Crystals that contain oxygen: density and volume per atom

This table lists the density and volume per atom of 14 crystals that contain oxygen. The values were calculated with PBE in VASP. The calculations did not produce the mean atomic mass. It was worked out from the formula.

| crystal | density (g/cm³) | mean atomic mass (u) | volume per atom (Å³) |
|---|---|---|---|
| Rb4O (I-43m) | 1.8 | 71.57 | 65.13 |
| Tb4WO (I4/mmm) | 7.1 | 139.26 | 32.36 |
| In7O (P-3m1) | 6.9 | 102.47 | 24.72 |
| BiO (P6/mmm) | 8.0 | 112.49 | 23.24 |
| GeSb3O2 (P4mm) | 6.3 | 78.32 | 20.62 |
| CaGa2O2 (C2/m) | 3.5 | 42.30 | 20.00 |
| Ho2O (P-6m2) | 9.6 | 115.29 | 19.94 |
| LaO4 (Im-3m) | 4.0 | 40.58 | 16.78 |
| KFeO2 (Pmmm) | 3.2 | 31.74 | 16.37 |
| Ga2SnO4 (P6_322) | 5.0 | 46.02 | 15.39 |
| In8O11 (P1) | 6.9 | 57.61 | 13.87 |
| Mg2Ti3O3 (Pm-3m) | 4.0 | 30.03 | 12.37 |
| Ta2SiO3 (P-62m) | 10.3 | 73.00 | 11.76 |
| Hf2NO (P4/mmm) | 13.7 | 96.75 | 11.70 |

The density ranges from 1.8 g/cm³ for Rb4O to 13.7 g/cm³ for Hf2NO. When the mean atomic mass is higher, the density is usually higher too. Comparing Tb4WO and Hf2NO shows an exception. The mean atomic mass is higher for Tb4WO (139.26 u) than for Hf2NO (96.75 u). The density, however, is lower for Tb4WO (7.1 g/cm³) than for Hf2NO (13.7 g/cm³). Heavier atoms would make Tb4WO denser. Its atoms, however, take up more room than those of Hf2NO. The volumes per atom are 32.36 Å³ and 11.70 Å³. Because density is mean atomic mass divided by volume per atom, Tb4WO ends up less dense. A similar mean atomic mass does not mean a similar density. Rb4O and Ta2SiO3 show this with a mean atomic mass of 71.57 u and 73.00 u, but a density of 1.8 g/cm³ and 10.3 g/cm³.